Calculations with PBEsol in the unnamed code yield the lattice parameter a and density of 6 crystals of space group Imma that contain lead, which the table collects. The mean atomic mass is not a result of the calculations but follows directly from the formula.

<table>
<tr><th>crystal</th><th>a (Å)</th><th>density (g/cm³)</th><th>mean atomic mass (u)</th></tr>
<tr><td>Sn3PbSeS3</td><td>8.2569</td><td>6.169</td><td>92</td></tr>
<tr><td>PbSnS2</td><td>8.2310</td><td>6.562</td><td>98</td></tr>
<tr><td>BaCu2PbTe4</td><td>6.7131</td><td>7.090</td><td>123</td></tr>
<tr><td>PbZrO3</td><td>5.8256</td><td>8.248</td><td>69</td></tr>
<tr><td>RuPbO3</td><td>5.5430</td><td>9.801</td><td>71</td></tr>
<tr><td>InRuPb</td><td>6.2329</td><td>10.581</td><td>141</td></tr>
</table>

No crystal here exceeds Sn3PbSeS3 in lattice parameter a, and none falls below RuPbO3. A larger lattice parameter a is, for the most part, accompanied by a lower density. The tendency does not hold for InRuPb and PbZrO3. Although InRuPb has a larger lattice parameter a (6.2329 Å, compared with 5.8256 Å), its density is higher: 10.581 g/cm³ against 8.248 g/cm³.